We calculated the maximum gap near the Fermi level and distance to the site's neighbours of 8 point defects in crystals that contain zirconium with PBEsol, using GPAW. The values are collected below.

| crystal | crystal structure | defect | max. gap near the Fermi level (eV) | mean distance to neighbours (Å) |
|---|---|---|---|---|
| ZrO2 | rutile | 25% F, +1% biaxial strain in the (001) plane | 3.778 | 2.201 |
| Zr3GeO8 | I-42m | Sc-doped, cell of 24 atoms | 4.111 | 2.214 |
| ZrHfO4 | P2_1/m | 12.5% F | 3.544 | 2.223 |
| BaZr2PbO6 | Pmm2 | 8.33% F | 3.509 | 2.225 |
| Zr3HfS8 | Pm | Ta-doped, cell of 24 atoms | 0.737 | 2.526 |
| ZrSe2 | – | 7.14% P, sheet | 0.206 | 2.527 |
| ZrPtGe | half-Heusler | Co-doped, cell of 24 atoms | 1.112 | 2.540 |
| Ba3Zr2O7 | I4/mmm | P-doped, cell of 24 atoms | 1.678 | 2.653 |

Sorting by distance to the site's neighbours roughly reverses the order by maximum gap near the Fermi level: a larger distance to the site's neighbours mostly goes with a smaller maximum gap near the Fermi level. P-doped Ba3Zr2O7 goes against this tendency. Its distance to the site's neighbours is larger than that of Ta-doped Zr3HfS8 (2.653 Å against 2.526 Å), yet its maximum gap near the Fermi level is larger (1.678 eV against 0.737 eV). Averaged over the 5 crystals that contain oxygen, the maximum gap near the Fermi level is 3.324 eV. For the rest it is 0.685 eV. At the two ends of the maximum gap near the Fermi level range are Sc-doped Zr3GeO8, with 4.111 eV, and ZrSe2 with 7.14% P, with 0.206 eV.